Here you will find 12 films that contain selenium, each with its minimum direct gap and electron affinity as calculated in VASP 6.6.1 at the HSE06 level. Each crystal structure had first been relaxed with PBE, and these calculations build on that.

```
crystal           crystal structure                    film  minimum direct gap (eV)  electron affinity (eV)
LuYSe2F2(11-20)                R-3m                   8.1 Å                    3.403                     2.7
PbSe(110)                 rock salt                   4.4 Å                    2.369                     3.0
Zn2SeS(11-20)                   R3m                   5.9 Å                    3.212                     3.3
Pb2TeSe(11-20)                 R-3m                   9.0 Å                    1.585                     3.6
GeSnTeSe(11-20)                 R3m                   4.2 Å                    1.657                     3.7
Cd2HgSeS2(11-20)               P3m1                   4.3 Å                    2.610                     3.7
Mg2TeSe(10-10)                    –  7 Å, Se at the surface                    2.319                     3.8
Sb4Te3Se3(010)                 C2/m                   8.3 Å                    1.668                     3.9
Sb2Te2Se(010)                    Cm                   8.4 Å                    1.590                     3.9
Pb5Te2Se3(100)                 C2/m                  12.9 Å                    1.122                     3.9
BiSbSe3(100)                   Pnma                  11.6 Å                    1.603                     4.2
HgSe(110)               zinc blende                   8.9 Å                    1.266                     4.6
```

As a rule, the minimum direct gap goes down as the electron affinity goes up, though not in every case. Sb4Te3Se3(010) does not fit this tendency. Its electron affinity is larger than that of Pb2TeSe(11-20) (3.9 eV against 3.6 eV), yet its minimum direct gap is larger (1.668 eV against 1.585 eV). The same break in the trend shows up for BiSbSe3(100) and Pb5Te2Se3(100). Although BiSbSe3(100) has the larger electron affinity of the two (4.2 eV versus 3.9 eV), its minimum direct gap (1.603 eV) is larger than that of Pb5Te2Se3(100) (1.122 eV).